The table below lists the elastic constant C12, maximum zone-centre phonon frequency without LO shift and elastic constant C11 of 14 crystals of space group R-3m that contain aluminium. All values were calculated with PET-MAD-S 1.6 in UPET 0.3.1.

```
crystal   C12 (GPa)  max. phonon at Γ, no LO shift (cm⁻¹)  C11 (GPa)
AlRuN2          272                                 734.2     307.47
ZrAlN2          170                                 734.2     438.23
InAlN2          154                                 695.4     421.45
Al2In5N7        150                                 642.5     368.57
Y2Al5N7         149                                 768.3     419.73
AlGa4N5         143                                 708.6     518.62
YAl4N5          139                                 803.9     445.90
GaAlN2          137                                 771.1     546.04
Y4AlN5          126                                 616.8     278.57
Al4GaN5         112                                 822.0     555.68
ZnAl7            61                                 332.8     130.15
Al7Tl            59                                 351.9     107.57
MgAl             33                                 313.0      90.67
AlInTe2          28                                 265.5      76.92
```

At 822.0 cm⁻¹, the maximum zone-centre phonon frequency without LO shift of Al4GaN5 is the highest in the table. At the other end stands AlInTe2, with 265.5 cm⁻¹. As a rule, a higher maximum zone-centre phonon frequency without LO shift goes with a higher elastic constant C11, though the rule need not hold for every pair. Compare Y2Al5N7 with AlGa4N5. The maximum zone-centre phonon frequency without LO shift is 768.3 cm⁻¹ for Y2Al5N7 and 708.6 cm⁻¹ for AlGa4N5. The elastic constant C11, however, is 419.73 GPa for Y2Al5N7 and 518.62 GPa for AlGa4N5, so it is lower for Y2Al5N7. The 10 crystals that contain nitrogen have a mean maximum zone-centre phonon frequency without LO shift of 729.7 cm⁻¹. The others average 315.8 cm⁻¹.